Listed below are 7 crystals of space group F-43m together with their mean nearest-neighbour distance and density of states near the Fermi level, as calculated with r2SCAN+rVV10 in the unnamed code.

```
crystal,mean nearest-neighbour distance (Å),DOS within 0.2 eV of the Fermi level (states/eV per atom)
HfNi5,2.4484,1.0
TiAlCuRh,2.6113,0.7
TiAlCuIr,2.6177,0.8
TiAlCuPt,2.6397,0.4
TiNi5,2.4120,1.0
TiAlNiCu,2.5519,0.5
ZrNi5,2.4574,1.0
```

As a rule, crystals with a higher density of states near the Fermi level tend to have a smaller mean nearest-neighbour distance, though the tendency is not strict. Compare TiAlCuIr with TiAlNiCu. Although TiAlCuIr has the higher density of states near the Fermi level (0.8 states/eV per atom versus 0.5 states/eV per atom), its mean nearest-neighbour distance of 2.6177 Å is larger than that of TiAlNiCu, which is 2.5519 Å. Of the crystals in the table, TiAlCuPt has the largest mean nearest-neighbour distance, at 2.6397 Å, and TiNi5 the smallest, at 2.4120 Å. No simple group trend appears in TiNi5 2.4120 Å, ZrNi5 2.4574 Å, HfNi5 2.4484 Å: as one element moves down its group, the mean nearest-neighbour distance does not change monotonically.